Table of work function and density of states near the Fermi level for films that contain antimony

The table lists 18 films that contain antimony with their work function and density of states near the Fermi level. All values were calculated with PBEsol in SIESTA 5.4.2. The structures used here come from an earlier relaxation with PBE.

```
crystal          crystal structure                     film  work function (eV)  DOS within 0.2 eV of the Fermi level (states/eV per atom)
ScAlSb2(001)                     –  12 Å, Al at the surface                5.06                                                       0.43
PdSbS(001)                   P2_13                    6.3 Å                4.82                                                       0.53
CrSb(10-10)              NiAs type                   10.4 Å                4.81                                                       0.43
ZnSiSb2(11-20)                 R3m                    6.4 Å                4.81                                                       0.56
PdSb2(001)                    Pa-3                   13.1 Å                4.50                                                       0.35
TiMnSbAs(11-20)               P3m1                    7.5 Å                4.42                                                       0.71
MnPtSb(110)           half-Heusler                    8.8 Å                4.40                                                       0.40
FeSb(11-20)              NiAs type                    8.0 Å                4.34                                                       1.41
InCuAuSb(11-20)               P3m1                    4.3 Å                4.33                                                       0.68
LaSbTe(100)                 P4/nmm                   11.1 Å                4.24                                                       0.48
ScSb(001)                rock salt                   11.8 Å                4.23                                                       0.17
GaSb(100)                    I-4m2                   16.6 Å                4.18                                                       0.42
MgPtSb(110)           half-Heusler                    9.0 Å                4.16                                                       0.51
LuScSb2(001)                     –  12 Å, Lu at the surface                4.12                                                       0.18
YScSb2(001)                      –   12 Å, Y at the surface                4.02                                                       0.19
BaPd2BiSb(010)                Pmm2                   17.1 Å                3.54                                                       0.56
LaYSb2(11-20)                 R-3m                    6.8 Å                3.44                                                       0.57
La2Sb(100)                  I4/mmm                    7.0 Å                2.16                                                       1.53
```

Knowing the work function of a crystal in this table does not tell us much about its density of states near the Fermi level.